The table lists the longitudinal speed of sound, Poisson's ratio and transverse speed of sound of 9 crystals of space group Ima2, calculated with PET-OMat-S in UPET 0.3.1.

```
crystal,longitudinal speed of sound (km/s),Poisson's ratio,transverse speed of sound (km/s)
Al2PN,8.447,0.2668,4.764
FeCoB,7.187,0.2827,3.956
CoNiB,6.955,0.3204,3.576
FeNiB,6.858,0.3245,3.495
InBAsP,5.302,0.2805,2.929
HfMoSi,5.270,0.2935,2.849
K2NaAlAsP,4.185,0.2192,2.510
AlGaBiP,4.114,0.2670,2.319
InCuSe2,3.773,0.3272,1.912
```

Of all entries, InCuSe2 shows the highest Poisson's ratio (0.3272) and K2NaAlAsP the lowest Poisson's ratio (0.2192). Across these crystals, the Poisson's ratio does not follow the longitudinal speed of sound in any clear way. Averaged over the 3 crystals that contain aluminium, the Poisson's ratio is 0.2510. Averaged over the others, it is 0.3048. K2NaAlAsP and AlGaBiP have nearly the same longitudinal speed of sound (4.185 km/s and 4.114 km/s) but clearly different Poisson's ratio (0.2192 and 0.2670).